**Band gaps for crystals that contain oxygen**

The following band gaps of 11 crystals that contain oxygen come from calculations I ran in Quantum ESPRESSO with r2SCAN. All structures used here had first been relaxed with PBEsol. The mean atomic mass column comes from the formula alone, not from the calculations.

| crystal | structure | mean atomic mass (u) | band gap (eV) |
|---|---|---|---|
| BaFeO3 | P6_3/mmc | 48 | 0.00 |
| MgZr4O8 | R-3m | 40 | 0.00 |
| ZnCuO2 | P4/mmm | 40 | 0.00 |
| ZnCd2CuO4 | P3m1 | 52 | 0.00 |
| TiMnO3 | Imma | 30 | 1.28 |
| CsO | Immm | 74 | 2.13 |
| BaO2 | I4/mmm | 56 | 2.67 |
| NaLiTa2O6 | R3 | 49 | 3.47 |
| BaZrO3 | I4/mcm | 55 | 3.86 |
| SiO2 | P6_422 | 20 | 6.14 |
| BeO | wurtzite | 13 | 8.40 |

Sorting by mean atomic mass does not bring the band gap into any clear order.